# Outward shift of the neighbours and defect formation energy for point defects in crystals that contain indium

For 10 point defects in crystals that contain indium, the outward shift of the neighbours and defect formation energy were calculated in Quantum ESPRESSO 7.5 at the PBEsol level and are listed in the table.

\begin{tabular}{lrrrr}
\hline
crystal & crystal structure & defect & mean outward shift of neighbours (Å) & defect formation energy (eV) \\
\hline
YSc2InN4 & I-4m2 & Sc-on-In antisite, cell of 32 atoms & -0.1 & -4.50 \\
Al2In2PN3 & Pm & Al-on-In antisite (next to 2 N and 2 P), −2.4\% biaxial strain in the (001) plane, cell of 32 atoms & -0.2 & -3.02 \\
InTlN2 & P3m1 & In-on-Tl antisite (site 2 of 2), cell of 32 atoms & -0.1 & -1.73 \\
InCuPI & I2\_12\_12\_1 & P vacancy, cell of 31 atoms & -0.1 & 1.21 \\
InTe & rock salt & In-on-Te antisite, cell of 32 atoms & -0.1 & 1.33 \\
GaIn4As5 & R3m & As vacancy (site 4 of 5), cell of 29 atoms & -0.3 & 2.27 \\
YIn2N3 & P-3m1 & N vacancy (next to 3 In and 3 Y), cell of 23 atoms & 0.0 & 2.83 \\
AlInO3 & P6\_3/mmc & In-on-Al antisite, cell of 30 atoms & 0.2 & 3.88 \\
Y3ScIn2N6 & Pmmm & In vacancy, cell of 23 atoms & 0.2 & 3.99 \\
GaIn2N3 & P3m1 & Ga vacancy (site 1 of 2), cell of 35 atoms & 0.6 & 6.68 \\
\hline
\end{tabular}

- Crystals with a higher defect formation energy mostly have a larger outward shift of the neighbours as well.
- The As vacancy in GaIn4As5 and the Sc-on-In antisite in YSc2InN4 break the pattern. The As vacancy in GaIn4As5 has the higher defect formation energy, 2.27 eV to -4.50 eV, but its outward shift of the neighbours is smaller, -0.3 Å to -0.1 Å.
- Across the table the defect formation energy ranges from -4.50 eV for the Sc-on-In antisite in YSc2InN4 to 6.68 eV for the Ga vacancy in GaIn2N3.

All defects are treated as neutral. Defect energies refer to exchange of atoms with the pure elements.